Density of states near the Fermi level, volume per atom and density of crystals that contain zirconium

We calculated the density of states near the Fermi level, volume per atom and density of 8 crystals that contain zirconium. The method was PBEsol, and the program was GPAW 26.7.0. The mean atomic mass is not a calculated result. It follows from the formula.

\begin{tabular}{lrrrrr}
\hline
crystal & structure & DOS within 0.2 eV of the Fermi level (states/eV per atom) & volume per atom (Å³) & density (g/cm³) & mean atomic mass (u) \\
\hline
ZrNbFe2 & Amm2 & 1.25 & 14.711 & 8.35 & 74 \\
ZrHf & P-3m1 & 0.91 & 22.055 & 10.27 & 135 \\
ZrBi & P6\_3/mmc & 0.46 & 25.873 & 9.63 & 150 \\
Zr3HfN4 & I4/mmm & 0.31 & 11.656 & 9.05 & 64 \\
Zr2TlC & P6\_3/mmc & 0.29 & 17.957 & 9.22 & 100 \\
ZrTiWSi6 & P2 & 0.25 & 14.406 & 6.29 & 55 \\
ZrHfCN & P2/m & 0.25 & 12.059 & 10.18 & 74 \\
ZrHfC2 & P4/mmm & 0.14 & 12.494 & 9.76 & 73 \\
\hline
\end{tabular}

ZrBi has the largest volume per atom in the table, 25.873 Å³. Zr3HfN4 has the smallest, 11.656 Å³. In most cases, a crystal with a higher mean atomic mass also has a larger volume per atom. This is a tendency, not a law. ZrTiWSi6 and ZrHfCN are a counterexample. With 74 u against 55 u, ZrHfCN has the higher mean atomic mass. But its volume per atom is smaller: 12.059 Å³, against 14.406 Å³ for ZrTiWSi6.